The table brings together 6 point defects in crystals that contain platinum and their density of states near the Fermi level, distance to the site's neighbours, change in volume per atom and maximum atomic spin moment, every figure the result of a calculation with r2SCAN, run in VASP 6.6.1.

```
crystal   crystal structure    defect  DOS within 0.4 eV of the Fermi level (states/eV per atom)  mean distance to neighbours (Å)  change in volume (%)  max. spin moment of an atom (μB)
Cu2AgPt                Pmm2    25% Mn                                                        0.3                             2.72                   2.9                               4.1
MnPtSn         half-Heusler    25% Ir                                                        0.6                             2.66                  -0.5                               4.1
Mn2Ni5Pt             P4/mmm    10% Cu                                                        0.6                             2.54                   0.6                               3.8
MnPt3            Cu3Au type    25% Co                                                        0.8                             2.75                  -0.7                               4.0
Fe2CoPt               P-6m2    25% Al                                                        0.8                             2.67                  -2.2                               3.0
Pt                      fcc  12.5% Ni                                                        1.3                             2.76                  -3.0                               1.1
```

As a loose trend, the density of states near the Fermi level is lower in those crystals whose change in volume per atom is larger. For change in volume per atom, Cu2AgPt with 25% Mn sits at the upper end of the table with 2.9 % and Pt with 12.5% Ni at the lower end with -3.0 %.